## A computational survey of mean nearest-neighbour distance and maximum zone-centre phonon frequency without LO shift in crystals of space group Pm-3m

The table below summarises the mean nearest-neighbour distance and maximum zone-centre phonon frequency without LO shift of 9 crystals of space group Pm-3m. All values were obtained from r2SCAN calculations performed in the unnamed plane-wave code.

\begin{tabular}{lrr}
\hline
crystal & mean nearest-neighbour distance (Å) & max. phonon at Γ, no LO shift (cm⁻¹) \\
\hline
Lu3ScS4 & 2.665 & 312 \\
CoPd3Si8 & 2.368 & 397 \\
Mg4TeSe3 & 2.804 & 272 \\
Ta3NbC4 & 2.234 & 604 \\
LaRh3B & 2.305 & 451 \\
Y4Bi3Sb & 3.146 & 151 \\
Ti3InC & 2.291 & 642 \\
Pd3PtSi8 & 2.497 & 377 \\
Sc4Se3S & 2.700 & 257 \\
\hline
\end{tabular}

On the whole, the data show an inverse tendency, with a smaller mean nearest-neighbour distance mostly found alongside a higher maximum zone-centre phonon frequency without LO shift. Mg4TeSe3 and Sc4Se3S run counter to this tendency. The maximum zone-centre phonon frequency without LO shift of Mg4TeSe3 (272 cm⁻¹) exceeds that of Sc4Se3S (257 cm⁻¹), whereas the mean nearest-neighbour distance of Mg4TeSe3 (2.804 Å) is larger than that of Sc4Se3S (2.700 Å).